## Point defects in crystals that contain antimony: maximum shift of a host atom and defect formation energy

Calculations with PBE in VASP 6.6.1 gave maximum shift of a host atom and defect formation energy for 15 point defects in crystals that contain antimony, as tabulated below.

| crystal | crystal structure | defect | max. shift of a host atom (Å) | defect formation energy (eV) |
|---|---|---|---|---|
| GaInSbP | P3m1 | Sb-on-P antisite, −2.4% biaxial strain in the (0001) plane, cell of 36 atoms | 0.24 | 0.7 |
| AlInSbAs | R3m | As-on-Sb antisite, cell of 28 atoms | 0.15 | −0.4 |
| Sb4Te5Se | – | Te vacancy (site 2 of 3), sheet, cell of 19 atoms | 0.23 | 1.2 |
| Zr4Co4BiSb3 | P-43m | Zr-on-Co antisite, cell of 24 atoms | 0.19 | 5.8 |
| Bi3SbTe3S3 | – | S vacancy (next to 5 Bi and 1 Sb), sheet, cell of 19 atoms | 0.18 | 1.6 |
| Cu3SbS4 | I-42m | Cu vacancy (site 1 of 2), cell of 31 atoms | 0.08 | 0.7 |
| In3SbAsN | P3m1 | N vacancy, cell of 23 atoms | 0.68 | −0.9 |
| SrHfCu2Sb4 | P4mm | O interstitial, cell of 33 atoms | 0.42 | −1.9 |
| AlGaSbAs | R3m | As vacancy, cell of 27 atoms | 0.85 | 2.9 |
| MgPtSb | half-Heusler | Sb-on-Pt antisite, cell of 24 atoms | 0.23 | 2.4 |
| Al2InSb3 | P3m1 | Sb vacancy (next to 4 Al), cell of 23 atoms | 1.01 | 3.2 |
| Sb2TeSe2 | – | Sb vacancy (next to 3 Se and 3 Te), sheet, cell of 34 atoms | 0.24 | 2.1 |
| AlSb | Cmc2_1 | Al-on-Sb antisite, −1% biaxial strain in the (10-10) plane, cell of 32 atoms | 0.13 | 2.8 |
| SnBiSbTe4 | – | Bi-on-Sn antisite, sheet, cell of 28 atoms | 0.12 | 0.7 |
| Bi3SbTe6 | – | Sb-on-Bi antisite (site 2 of 3), sheet, cell of 20 atoms | 0.09 | 0.3 |

No clear link between maximum shift of a host atom and defect formation energy appears in these data. The Sb vacancy in Al2InSb3 has the largest maximum shift of a host atom, 1.01 Å, and the Cu vacancy in Cu3SbS4 the smallest, 0.08 Å. Defect energies are given for neutral defects, with atoms exchanged with the pure elements.